**Band gap and formation energy of crystals of space group Pbcn: calculated values**

This table holds calculated band gap and formation energy for 14 crystals of space group Pbcn. The calculations used PBE and were run in VASP 6.6.1. Mean atomic masses are taken from the formulas and are not calculated results.

```
crystal  band gap (eV)  formation energy (eV/atom)  mean atomic mass (u)
Ga2O3            2.093                      -1.758                    37
ScTaO4           3.157                      -3.124                    48
TiO2             2.577                      -3.044                    27
Sc2O3            3.581                      -3.484                    28
V2C              0.000                      -0.533                    38
YTaO4            3.341                      -3.105                    56
TaAlO4           3.290                      -2.932                    45
Al2O3            5.314                      -2.927                    20
SiO2             5.251                      -2.559                    20
SnS2             0.000                      -0.191                    61
Mo2C             0.000                      -0.186                    68
W2C              0.000                      -0.065                   127
Nb2C             0.000                      -0.562                    66
ZrO2             4.229                      -3.430                    41
```

- The band gap and the formation energy tend to move in opposite directions in this set.
- The tendency does not hold for SiO2 and ScTaO4. With 5.251 eV against 3.157 eV, SiO2 has the larger band gap, but its formation energy, -2.559 eV/atom, is higher than that of ScTaO4, -3.124 eV/atom.
- The mean band gap is 3.648 eV for the 9 crystals that contain oxygen and 0.000 eV for all other crystals in the table.